For 20 point defects in crystals that contain tin, the table gives the change in volume per atom and distance to the site's neighbours. The calculations used r2SCAN as implemented in GPAW 26.7.0.

| crystal | crystal structure | defect | change in volume (%) | mean distance to neighbours (Å) |
|---|---|---|---|---|
| SiGeSn2 | R3m | 25% Sb | 3.912 | 2.772 |
| SiGe4Sn | P3m1 | Bi-doped, cell of 24 atoms | 3.711 | 2.780 |
| SnSiO4 | P-42_1m | Bi-doped, cell of 24 atoms | 3.472 | 2.156 |
| Si5SnC6 | P31m | P-doped, cell of 36 atoms | 3.384 | 2.205 |
| Si4Ge2SnC3 | P3m1 | 25% Ga | 2.811 | 2.077 |
| Sn3N4 | Fd-3m | Ce-doped, cell of 28 atoms | 2.667 | 2.320 |
| GeSnO4 | P-42_1m | In-doped, cell of 24 atoms | 1.460 | 2.113 |
| SnC | P6_3mc | 25% N | 1.031 | 2.180 |
| MgGa2SnAs4 | I-42m | Hg-doped, cell of 40 atoms | 1.016 | 2.642 |
| Si4Ge3Sn2C3 | P3m1 | 16.7% N | 0.693 | 1.823 |
| Si4Ge3Sn | P3m1 | 6.25% Al | 0.663 | 2.441 |
| Cu5AuSn6 | P-3m1 | 16.7% Sb | 0.594 | 2.779 |
| Ge3Sn3N8 | C2 | Al-doped, cell of 28 atoms | 0.395 | 1.873 |
| SnC7 | P-43m | Sb-doped, cell of 32 atoms | 0.310 | 1.930 |
| Nb2SnC | P6_3/mmc | 25% Sb | 0.189 | 3.095 |
| GeSnTeS | R3m | 14.3% P | -0.576 | 2.795 |
| Ge2SnTe3 | Cm | In-doped, cell of 24 atoms | -1.159 | 3.157 |
| Si5Ge6Sn | Pm | B-doped, cell of 24 atoms | -3.457 | 2.165 |
| SiSn | I-4m2 | 16.7% B | -6.798 | 2.137 |
| SnPb4S5 | Immm | 25% Li | -7.815 | 2.838 |

At 3.912 %, the change in volume per atom of SiGeSn2 with 25% Sb is the largest in the set. The change in volume per atom of SnPb4S5 with 25% Li is the smallest, at -7.815 %. Across the table, the distance to the site's neighbours does not predict the change in volume per atom in any clear way. P-doped Si5SnC6 and B-doped Si5Ge6Sn have nearly the same distance to the site's neighbours, 2.205 Å and 2.165 Å. Their changes in volume per atom differ clearly, 3.384 % against -3.457 %.